Below are the longitudinal speed of sound, effective electron mass and bulk modulus of 12 crystals of space group P-43m. All values were calculated with PBEsol using VASP.

```
crystal,longitudinal speed of sound (km/s),electron mass (mₑ),bulk modulus (GPa)
B4AsN3,11.627,0.30,269.6
Zn3CdSe4,4.148,0.08,60.9
Ti4PdPt3Si4,5.691,0.51,174.9
Si5Ge3,6.754,0.31,84.3
SiC7,15.353,0.42,348.9
Sc3GaN4,7.317,0.36,153.3
Ga3BP4,6.782,0.28,99.5
ZrTi3Pd4Sn4,5.074,0.76,132.6
Hf4Ni4GeSn3,4.911,0.51,144.3
LuSc3N4,6.254,0.79,144.4
Ga3AlN4,7.862,0.21,191.4
Cu4Br3Cl,3.696,0.14,56.1
```

As a rule, a higher bulk modulus goes with a higher longitudinal speed of sound in this table, though not in every case. Compared with Ga3BP4, Ti4PdPt3Si4 has the higher bulk modulus (174.9 GPa against 99.5 GPa), yet its longitudinal speed of sound, at 5.691 km/s against 6.782 km/s, is lower. The highest bulk modulus in the table belongs to SiC7 (348.9 GPa), the lowest to Cu4Br3Cl (56.1 GPa). Calculations of this kind do not show whether all of these crystals can be made, and some of them exist only on paper.